The table lists the minimum direct gaps of 9 crystals that contain titanium, calculated with PBEsol in GPAW 26.7.0. The crystal structures were relaxed beforehand with r2SCAN. The mean atomic mass is obtained from the formula alone and is not an outcome of the calculations.

```
crystal              minimum direct gap (eV)  mean atomic mass (u)
ZrTiO4 (I-4m2)                         2.399                    34
Ti3GeO8 (Pmmm)                         1.252                    29
Mg3Ti2ZnSi2O12 (P1)                    3.476                    24
NaTi2BiO6 (R3)                         2.744                    42
TiGeO4 (Pnc2)                          2.576                    31
ZrTiO4 (P2_1)                          2.609                    34
LiTi2AlO6 (Pmm2)                       3.016                    23
LaTiAlPbO6 (F-43m)                     2.694                    52
ZrTiO4 (P2_12_12)                      2.735                    34
```

The table shows no clear relation between minimum direct gap and mean atomic mass. The minimum direct gap ranges from 1.252 eV for Ti3GeO8 to 3.476 eV for Mg3Ti2ZnSi2O12. Compare LaTiAlPbO6 and ZrTiO4 (P2_12_12). Their minimum direct gaps, 2.694 eV and 2.735 eV, are close, while their mean atomic masses, 52 u and 34 u, differ markedly.